The table lists the minimum direct gap, effective hole mass and effective electron mass of 18 crystals that contain magnesium, calculated with SCAN in VASP.

```
crystal             minimum direct gap (eV)  hole mass (mₑ)  electron mass (mₑ)
Mg2BeCd2HgTe6 (Pm)                      1.4           0.262                0.13
NaMgCuTe2 (P-4m2)                       1.4           0.439                0.15
MgCd2Te3 (Imm2)                         1.6           0.278                0.12
MgSiP2 (I-42d)                          1.6           0.367                0.35
MgCd2Se3 (Imm2)                         1.6           0.385                0.14
Mg2BeCd2HgS6 (Pm)                       2.0           0.527                0.23
MgCd2S3 (Imm2)                          2.2           0.508                0.21
MgAl2SnO6 (R32)                         2.2           0.738                0.36
MgZnO2 (P-4m2)                          2.5           0.907                0.29
Mg4Te3Se (P3m1)                         2.6           0.563                0.23
BaMgC4 (Cmmm)                           2.6           1.326                0.54
MgBeC4 (Cmmm)                           2.9           1.502                0.41
Mg3SeS2 (P-6m2)                         2.9           0.543                0.53
CaMgC4 (Cmmm)                           3.0           1.398                0.47
SrMgC4 (Cmmm)                           3.0           1.358                0.50
MgSe (rock salt)                        3.4           0.399                0.30
MgS (wurtzite)                          4.2           0.709                0.28
MgCl2 (rutile)                          5.6           1.458                0.39
```

The mean minimum direct gap is 1.8 eV for the 5 crystals that contain cadmium and 2.9 eV for all others. Crystals with a larger minimum direct gap tend to have a larger effective hole mass as well. MgSe and MgAl2SnO6 do not follow this: MgSe has the larger minimum direct gap (3.4 eV against 2.2 eV), but its effective hole mass is smaller (0.399 mₑ against 0.738 mₑ).